Calculations with SevenNet-0+D3(BJ) in SevenNet supplied the density and mean nearest-neighbour distance shown here for 17 crystals that contain sulfur. Values of mean atomic mass follow from the formula alone.

```
crystal        structure  density (g/cm³)  mean nearest-neighbour distance (Å)  mean atomic mass (u)
Na2SO4              Fddd              2.7                                1.732                 20.29
CS2                 Pnma              1.5                                1.554                 25.38
GaS                 R-3m              3.9                                2.340                 50.89
Ga7InS8             P3m1              4.1                                2.366                 53.71
BaTiS3          P6_3/mmc              4.2                                2.602                 56.28
Sb2S3               C2/m              4.9                                2.523                 67.94
Hf3TiS8             P2/m              5.6                                2.489                 69.98
Mo2Se3S             P3m1              6.6                                2.493                 76.81
In4Se3S3            P2/m              5.5                                2.614                 79.24
Zr3HfSe6S2            Pm              5.8                                2.619                 82.51
Cd4TeSeS2           P3m1              5.3                                2.590                 90.04
W2SeS3            Pmc2_1              8.3                                2.423                 90.47
Sb4Se5S           Pmn2_1              5.9                                2.686                 91.40
Cd2HgSeS2           Imm2              5.9                                2.569                 94.75
LaAgTeS           P2_1/c              7.0                                2.680                101.61
Bi4Sb4Te5SeS6         Pm              6.7                                2.814                111.61
Bi2Sb2Te3S3           Cm              6.7                                2.857                114.05
```

Sorting by mean atomic mass shows a tendency: the higher the mean atomic mass, the higher the density, with some departures. Cd4TeSeS2 and Mo2Se3S run against this tendency: Cd4TeSeS2 has the higher mean atomic mass of the two (90.04 u against 76.81 u), yet its density is lower (5.3 g/cm³ against 6.6 g/cm³). The lower density of Cd4TeSeS2 comes from the room its atoms take up, 28.260 Å³ per atom against 19.380 Å³ for Mo2Se3S. Density is mean atomic mass over volume per atom, and the larger volume outweighs the heavier atoms of Cd4TeSeS2. Also against the trend: Bi4Sb4Te5SeS6 has a higher mean atomic mass than W2SeS3 (111.61 u vs. 90.47 u) but a lower density (6.7 g/cm³ vs. 8.3 g/cm³). Despite heavier atoms, Bi4Sb4Te5SeS6 is less dense than W2SeS3. Its volume per atom is 27.542 Å³, against 18.092 Å³. Since density is mean atomic mass divided by volume per atom, this accounts for the difference. The 8 crystals that contain selenium have a mean density of 6.2 g/cm³, the others one of 4.5 g/cm³. Values of density range from 1.5 g/cm³ for CS2 up to 8.3 g/cm³ for W2SeS3. Similar mean atomic mass need not mean similar density: Cd4TeSeS2 (90.04 u, 5.3 g/cm³) and W2SeS3 (90.47 u, 8.3 g/cm³) show this.